**Table of density of states near the Fermi level, distance to the site's neighbours and change in volume per atom for point defects in crystals that contain platinum**

This table contains 6 point defects in crystals that contain platinum with their density of states near the Fermi level, distance to the site's neighbours and change in volume per atom, calculated with r2SCAN+rVV10 in VASP.

| crystal | crystal structure | defect | DOS within 0.4 eV of the Fermi level (states/eV per atom) | mean distance to neighbours (Å) | change in volume (%) |
|---|---|---|---|---|---|
| PtSeS | P3m1 | 8.33% N | 0.13 | 2.1869 | -3.459 |
| PtTeSe | P3m1 | Br-doped, cell of 27 atoms | 0.31 | 2.7646 | 2.014 |
| PtSe2 | CdI2 type | Ru-doped, cell of 27 atoms | 0.28 | 2.4838 | -3.556 |
| AgPt3 | Cu3Au type | 16.7% Ga | 0.52 | 2.7947 | -0.741 |
| Pt4Se7S | Pm | In-doped, cell of 24 atoms | 0.22 | 2.6881 | 0.665 |
| PtTeS | P3m1 | 25% Sb | 0.25 | 2.6784 | 5.603 |

The data show a general tendency for distance to the site's neighbours to increase as density of states near the Fermi level increases. Ru-doped PtSe2 departs from the tendency relative to In-doped Pt4Se7S: density of states near the Fermi level 0.28 states/eV per atom against 0.22 states/eV per atom, distance to the site's neighbours 2.4838 Å against 2.6881 Å. Its distance to the site's neighbours is thus smaller although its density of states near the Fermi level is higher.

Of all entries, AgPt3 with 16.7% Ga has the highest density of states near the Fermi level, at 0.52 states/eV per atom, and PtSeS with 8.33% N the lowest, at 0.13 states/eV per atom. For the 3 entries that contain sulfur, the mean density of states near the Fermi level is 0.20 states/eV per atom. It is 0.37 states/eV per atom for all other entries.